The minimum direct gap and effective electron mass listed here for 7 crystals of space group C2/m are calculated values. We obtained them with PW91 in GPAW. Before these calculations, all structures had been relaxed with PBE. No calculation went into the mean atomic mass. It is derived from the formula of each crystal. Whether all of these crystals can be made is not something these calculations show. A few of them exist only on paper.

```
crystal     mean atomic mass (u)  minimum direct gap (eV)  electron mass (mₑ)
Sb4Te3S3                    96.6                      0.3                 0.2
In2O3                       55.5                      0.6                 0.1
Li3SbAs2O6                  32.4                      0.7                 0.4
TiPt2SnS8                   67.8                      0.7                 0.4
Pb2TeS                     143.5                      1.2                 0.4
Hf2In2O7                    63.5                      2.6                 0.5
LiHf2BiO6                   66.9                      3.2                 1.6
```

The largest effective electron mass here is that of LiHf2BiO6, 1.6 mₑ, and the smallest is that of In2O3, 0.1 mₑ. Across the table, a larger minimum direct gap tends to go with a larger effective electron mass. In2O3 and Sb4Te3S3 go against this tendency. In2O3 has the larger minimum direct gap of the two (0.6 eV against 0.3 eV), yet its effective electron mass (0.1 mₑ) is smaller than that of Sb4Te3S3 (0.2 mₑ).